**Calculated density of states near the Fermi level and Fermi velocity of crystals that contain silicon**

Listed: 9 crystals that contain silicon, with their density of states near the Fermi level and Fermi velocity from PBEsol calculations in ABINIT 10.8.3. The geometries used here come from a relaxation with PBE.

```
crystal   structure  DOS within 0.2 eV of the Fermi level (states/eV per atom)  mean Fermi velocity (×10⁵ m/s)
Ru3Si         Fm-3m                                                      1.359                             2.3
Fe3Si         Fm-3m                                                      0.778                             2.5
Ir3Si    Cu3Au type                                                      0.950                             2.9
Nb3Si    Cu3Au type                                                      0.986                             3.0
MoSiC2          R3m                                                      0.400                             3.1
CaSi           Cmcm                                                      0.464                             3.7
TiNbSi2      P4/mmm                                                      0.634                             3.7
Mo3Si         Fm-3m                                                      0.735                             4.4
SiSn           R-3m                                                      0.235                             4.6
```

The density of states near the Fermi level tends to be lower where the Fermi velocity is higher. An exception: the Fermi velocity of Mo3Si is higher than that of MoSiC2 (4.4 ×10⁵ m/s against 3.1 ×10⁵ m/s), but its density of states near the Fermi level is higher (0.735 states/eV per atom against 0.400 states/eV per atom). The tendency fails for Nb3Si and Fe3Si too: with 3.0 ×10⁵ m/s against 2.5 ×10⁵ m/s, Nb3Si has the higher Fermi velocity, but with 0.986 states/eV per atom against 0.778 states/eV per atom, its density of states near the Fermi level is higher than that of Fe3Si. Range of the density of states near the Fermi level: from 0.235 states/eV per atom for SiSn to 1.359 states/eV per atom for Ru3Si.